The following table gathers 13 point defects in crystals that contain potassium, together with their distance to the site's neighbours and maximum atomic spin moment as calculated at the PBE level in VASP.

<table>
<tr><th>crystal</th><th>crystal structure</th><th>defect</th><th>mean distance to neighbours (Å)</th><th>max. spin moment of an atom (μB)</th></tr>
<tr><td>KNbO3</td><td>R3m</td><td>Ti-doped, cell of 35 atoms</td><td>1.8729</td><td>0.08</td></tr>
<tr><td>K2Sn2O3</td><td>R-3m</td><td>Bi-doped, cell of 28 atoms</td><td>2.1512</td><td>0.17</td></tr>
<tr><td>K3SbSe4</td><td>R3c</td><td>Si-doped, cell of 32 atoms</td><td>2.2978</td><td>0.19</td></tr>
<tr><td>K2Te</td><td>Immm</td><td>Sb-doped, +1% biaxial strain in the (110) plane, cell of 24 atoms</td><td>3.6241</td><td>0.27</td></tr>
<tr><td>KYS2</td><td>R-3m</td><td>7.14% As</td><td>2.8974</td><td>0.29</td></tr>
<tr><td>K2NaCl3</td><td>P-3m1</td><td>Pb-doped, cell of 24 atoms</td><td>3.1325</td><td>0.29</td></tr>
<tr><td>KAuCl4</td><td>P2_1/c</td><td>Pt-doped, cell of 24 atoms</td><td>2.2836</td><td>0.48</td></tr>
<tr><td>K4I3Cl</td><td>Pm-3m</td><td>Se-doped, cell of 32 atoms</td><td>3.6638</td><td>0.49</td></tr>
<tr><td>KSrVO4</td><td>Pnma</td><td>Y-doped, cell of 28 atoms</td><td>2.4731</td><td>0.50</td></tr>
<tr><td>K2PdCl6</td><td>Fm-3m</td><td>4.17% S</td><td>2.2938</td><td>0.51</td></tr>
<tr><td>KVCu2Se4</td><td>Ama2</td><td>25% Co</td><td>2.3543</td><td>1.66</td></tr>
<tr><td>Rb2KCrF6</td><td>Fm-3m</td><td>Co-doped, cell of 40 atoms</td><td>1.9768</td><td>2.76</td></tr>
<tr><td>K2MnTe2</td><td>Ibam</td><td>25% Sb</td><td>2.6738</td><td>4.02</td></tr>
</table>

If you compare the distance to the site's neighbours with the maximum atomic spin moment, you will not find a consistent pattern in this table. The 3 crystals that contain oxygen have a mean distance to the site's neighbours of 2.1657 Å, while the others average 2.7198 Å. Of all the crystals here, Se-doped K4I3Cl has the largest distance to the site's neighbours (3.6638 Å), while Ti-doped KNbO3 has the smallest (1.8729 Å).